## Minimum direct gaps of crystals that contain arsenic

The minimum direct gaps of 7 crystals that contain arsenic were calculated with LDA (VWN) in FLEUR, and the results are collected in the following table. Before these calculations, the structures were relaxed with PBEsol, a different method. The mean atomic mass in the table is not a result of the calculations but follows directly from the formula.

| crystal | structure | mean atomic mass (u) | minimum direct gap (eV) |
|---|---|---|---|
| Al2InSb2As | I-4m2 | 81 | 0.3 |
| Al2GaSbAs2 | I-4m2 | 66 | 0.8 |
| BeSnAs2 | I-42d | 69 | 0.8 |
| KMgAs | P4/nmm | 46 | 1.1 |
| Li6AsN | P-6m2 | 16 | 1.2 |
| Al3AsP2 | I-4m2 | 36 | 1.8 |
| Al3As2P | P3m1 | 44 | 2.0 |

- The minimum direct gap and the mean atomic mass tend to move in opposite directions: where the minimum direct gap is larger, the mean atomic mass is usually lower.
- Al3As2P and Li6AsN go against this tendency. Al3As2P has the larger minimum direct gap (2.0 eV against 1.2 eV), yet its mean atomic mass is higher: 44 u against 16 u.
- The minimum direct gap ranges from 0.3 eV for Al2InSb2As up to 2.0 eV for Al3As2P.